**Crystals of two elements: transverse speed of sound, mean nearest-neighbour distance and maximum zone-centre phonon frequency without LO shift**

Using the unnamed code and HSE06, we calculated the transverse speed of sound, mean nearest-neighbour distance and maximum zone-centre phonon frequency without LO shift of 8 crystals of two elements, and the table that follows lists them for each crystal.

<table>
<tr><th>crystal</th><th>transverse speed of sound (km/s)</th><th>mean nearest-neighbour distance (Å)</th><th>max. phonon at Γ, no LO shift (cm⁻¹)</th></tr>
<tr><td>ZrSn2 (Cmcm)</td><td>2.663</td><td>2.965</td><td>200.43</td></tr>
<tr><td>Cd2Si (antifluorite)</td><td>1.956</td><td>2.789</td><td>176.63</td></tr>
<tr><td>NbGe2 (I4/mmm)</td><td>4.011</td><td>2.759</td><td>220.91</td></tr>
<tr><td>TaMo7 (P4/mmm)</td><td>3.445</td><td>2.724</td><td>267.06</td></tr>
<tr><td>WSi2 (I4/mmm)</td><td>4.648</td><td>2.581</td><td>450.57</td></tr>
<tr><td>Al3Rh (P6_3/mmc)</td><td>3.581</td><td>2.494</td><td>396.70</td></tr>
<tr><td>V2Co (I4/mcm)</td><td>2.660</td><td>2.394</td><td>357.99</td></tr>
<tr><td>Ti3N (P6_322)</td><td>4.184</td><td>2.056</td><td>596.84</td></tr>
</table>

The transverse speed of sound ranges from 1.956 km/s for Cd2Si up to 4.648 km/s for WSi2. On the whole, the maximum zone-centre phonon frequency without LO shift rises along with the transverse speed of sound: where the transverse speed of sound is higher, the maximum zone-centre phonon frequency without LO shift is usually higher too. Contrary to this tendency, NbGe2 has a higher transverse speed of sound than V2Co (4.011 km/s against 2.660 km/s), while its maximum zone-centre phonon frequency without LO shift is lower (220.91 cm⁻¹ against 357.99 cm⁻¹).